This table collects calculated density and volume per atom for 11 crystals with the rutile structure. The calculations were carried out in VASP 6.6.1 with PBE. Unlike the other columns, the mean atomic mass comes straight from the formula rather than from the calculations.

| crystal | mean atomic mass (u) | density (g/cm³) | volume per atom (Å³) |
|---|---|---|---|
| Rb2Al | 66 | 1.8 | 60.97 |
| SnPb2 | 178 | 7.5 | 39.47 |
| SnTe2 | 125 | 5.6 | 36.92 |
| YAs2 | 80 | 4.2 | 31.43 |
| PbS2 | 90 | 5.4 | 27.62 |
| Tl2Re | 198 | 12.4 | 26.58 |
| FeNi2 | 58 | 6.3 | 15.21 |
| Ti2B | 36 | 4.0 | 14.75 |
| TiB2 | 23 | 3.1 | 12.30 |
| CrO2 | 28 | 4.8 | 9.63 |
| RhH2 | 35 | 7.7 | 7.56 |

- The volume per atom is largest for Rb2Al, at 60.97 Å³, and smallest for RhH2, at 7.56 Å³.
- On the whole, crystals with a higher mean atomic mass also have a larger volume per atom, although the pattern is not perfect.
- Tl2Re goes against this. Its mean atomic mass is higher than that of Rb2Al (198 u against 66 u), yet its volume per atom is smaller (26.58 Å³ against 60.97 Å³).